Films that contain lead: minimum direct gap, ionisation energy and electron affinity

The following table gathers the minimum direct gap, ionisation energy and electron affinity of 10 films that contain lead. All values come from calculations with r2SCAN, carried out in VASP 6.6.1.

| crystal | crystal structure | film | minimum direct gap (eV) | ionisation energy (eV) | electron affinity (eV) |
|---|---|---|---|---|---|
| PbSO3(010) | P2_1/m | 5.4 Å | 3.8 | 6.424 | 2.632 |
| MgPbS2(010) | Pmmn | 8.5 Å | 1.9 | 4.670 | 3.053 |
| SnPb2Se3(11-20) | P-3m1 | 4.3 Å | 1.7 | 4.768 | 3.237 |
| CuPbAsO4(010) | P-1 | 11.4 Å | 2.3 | 5.681 | 3.381 |
| Pb2SeS(110) | P4/mmm | 9.0 Å | 1.0 | 4.539 | 3.514 |
| CdPbTeS(11-20) | R3m | 8.4 Å | 1.9 | 5.093 | 3.583 |
| PbTe(001) | rock salt | 9.7 Å | 1.1 | 4.718 | 3.602 |
| Pb5SeS4(100) | C2/m | 12.3 Å | 1.3 | 4.968 | 3.717 |
| PbCl2(010) | Pnma | 4.5 Å | 3.8 | 7.511 | 3.758 |
| SnPb4Te5(11-20) | R-3m | 9.1 Å | 1.1 | 4.798 | 3.767 |

On the whole, crystals with a higher ionisation energy also tend to have a larger minimum direct gap, although the trend is not without exceptions. Looking closely, SnPb4Te5(11-20) and MgPbS2(010) do not fit the pattern. The ionisation energy is 4.798 eV for SnPb4Te5(11-20) and 4.670 eV for MgPbS2(010), while the minimum direct gap is 1.1 eV for SnPb4Te5(11-20) and 1.9 eV for MgPbS2(010), so the minimum direct gap of SnPb4Te5(11-20) is smaller. The ionisation energy ranges from 4.539 eV for Pb2SeS(110) up to 7.511 eV for PbCl2(010).